Point defects in crystals that contain lithium: maximum atomic spin moment and density of states near the Fermi level

The maximum atomic spin moment and density of states near the Fermi level of 10 point defects in crystals that contain lithium fill the table below. None of these numbers is measured. VASP computes them all with PBEsol.

| crystal | crystal structure | defect | max. spin moment of an atom (μB) | DOS within 0.4 eV of the Fermi level (states/eV per atom) |
|---|---|---|---|---|
| LiCoAs | P4/nmm | As-on-Li antisite, cell of 24 atoms | 0.1 | 0.63 |
| LiNiSO | P3m1 | O vacancy, cell of 35 atoms | 0.4 | 0.52 |
| LiFeAs | P4/nmm | Li vacancy, cell of 23 atoms | 0.8 | 0.64 |
| Li2InNi | F-43m | 25% Co | 0.8 | 0.52 |
| Li5Al4 | P-3m1 | Fe-doped, cell of 36 atoms | 2.0 | 0.27 |
| SrLiFeO3 | P2/m | 8.33% F | 2.4 | 0.30 |
| Li2FeCl4 | Cmmm | Fe-on-Li antisite, cell of 28 atoms | 3.4 | 0.45 |
| Li2AgP | P6_3/mmc | Mn-doped, cell of 24 atoms | 3.4 | 0.20 |
| LiMnAs | P4/nmm | Li-on-Mn antisite, cell of 24 atoms | 3.5 | 0.24 |
| LiMg6MnO8 | P4/mmm | O vacancy (next to 4 Mg and 2 Mn), cell of 31 atoms | 3.7 | 0.05 |

The table shows an opposing tendency: a higher density of states near the Fermi level usually goes with a smaller maximum atomic spin moment. Compare the Fe-on-Li antisite in Li2FeCl4 with Fe-doped Li5Al4. The density of states near the Fermi level is higher for the Fe-on-Li antisite in Li2FeCl4, 0.45 states/eV per atom against 0.27 states/eV per atom, and still the maximum atomic spin moment of the Fe-on-Li antisite in Li2FeCl4 is larger: 3.4 μB against 2.0 μB.